Here are band gap, formation energy and density for 6 crystals that contain chlorine. Every value was calculated with LDA, using CP2K. Measured band gaps are usually larger than those from LDA. These results say nothing about whether all the crystals can be made, and some of them exist only on paper.

```
crystal,band gap (eV),formation energy (eV/atom),density (g/cm³)
Mg2ZnCl6 (C2/m),4.43,-1.7848,2.933
Cs2Al2Br3Cl3 (Fmm2),1.18,-1.6884,3.853
Cs2In2Br3Cl3 (Fmm2),0.50,-1.6150,4.271
Cs2Ga2Br3Cl3 (Fmm2),0.60,-1.5922,4.367
ZnSCl (P2_1/m),0.00,-0.8627,4.074
VAsCl (P3m1),0.00,-0.6633,5.146
```

For Mg2ZnCl6 the density is 2.933 g/cm³, the lowest in the set, whereas VAsCl reaches 5.146 g/cm³, the highest. Mostly, the crystals with a higher formation energy also show a higher density. ZnSCl goes against this: its formation energy is higher than that of Cs2In2Br3Cl3 (-0.8627 eV/atom against -1.6150 eV/atom), yet its density is lower, 4.074 g/cm³ against 4.271 g/cm³.